Calculations with LDA, run in GPAW 26.7.0, provide the longitudinal speed of sound, elastic constant C44 and density of states near the Fermi level of the 8 crystals that contain scandium listed below.

| crystal | longitudinal speed of sound (km/s) | C44 (GPa) | DOS within 0.2 eV of the Fermi level (states/eV per atom) |
|---|---|---|---|
| ScN (rock salt) | 10.2 | 176.84 | 0.03 |
| Sc3InC (Pm-3m) | 6.9 | 87.07 | 0.15 |
| ScAs (rock salt) | 5.9 | 43.16 | 0.14 |
| ScZn (CsCl type) | 5.4 | 76.28 | 0.99 |
| ScGaCu2 (Heusler) | 5.2 | 74.04 | 0.33 |
| ScInCu2 (Heusler) | 5.0 | 85.21 | 0.35 |
| ScAg (CsCl type) | 4.7 | 50.92 | 0.86 |
| ScCd (CsCl type) | 4.5 | 66.83 | 1.08 |

As a rule, those crystals whose density of states near the Fermi level is higher have a longitudinal speed of sound that is lower. An exception is ScZn compared with ScInCu2. Its density of states near the Fermi level is higher: 0.99 states/eV per atom versus 0.35 states/eV per atom. Its longitudinal speed of sound is higher: 5.4 km/s versus 5.0 km/s. The longitudinal speed of sound is highest for ScN, with 10.2 km/s, and lowest for ScCd, with 4.5 km/s.